Here we compare 12 point defects in crystals that contain cobalt by their outward shift of the neighbours and defect formation energy. The values are not measured but calculated, with MACE-MPA-0 in MACE 0.3.16.

| crystal | crystal structure | defect | mean outward shift of neighbours (Å) | defect formation energy (eV) |
|---|---|---|---|---|
| V2CoNiSi2 | R3m | V-on-Si antisite (next to 1 Co and 3 Ni), cell of 24 atoms | 0.04 | 2.978 |
| ZnCo2S4 | spinel | Co vacancy, cell of 27 atoms | 0.05 | 2.852 |
| Ti2CoNi2Si4 | P3m1 | Ni vacancy (next to 5 Si and 3 Ti), cell of 35 atoms | -0.08 | 2.011 |
| Co3NiSi8 | Cmmm | Si vacancy (next to 3 Co and 1 Ni), cell of 23 atoms | 0.05 | 1.902 |
| Co | fcc | Co vacancy, cell of 26 atoms | 0.00 | 1.815 |
| CoPt | P4/mmm | Pt vacancy, cell of 31 atoms | -0.06 | 1.800 |
| CoCuPt2 | Pmmm | Pt vacancy, cell of 31 atoms | -0.05 | 1.750 |
| Al2CoAg | P4/mmm | Al-on-Co antisite, −2.4% biaxial strain in the (001) plane, cell of 32 atoms | 0.13 | 1.746 |
| CoPtSiGe | Pm | Ge-on-Si antisite (site 1 of 2), cell of 32 atoms | 0.05 | 0.454 |
| MnCoNi6 | P4/mmm | Ni-on-Co antisite, cell of 32 atoms | 0.01 | -0.038 |
| CoNiSi4 | R-3m | Co-on-Ni antisite, cell of 24 atoms | -0.03 | -0.388 |
| CoPd3 | Cu3Au type | Pd-on-Co antisite, cell of 32 atoms | 0.04 | -0.405 |

In this table, outward shift of the neighbours and defect formation energy show no clear relation to each other. Of all the crystals listed, the Al-on-Co antisite in Al2CoAg has the largest outward shift of the neighbours (0.13 Å) and the Ni vacancy in Ti2CoNi2Si4 the smallest (-0.08 Å).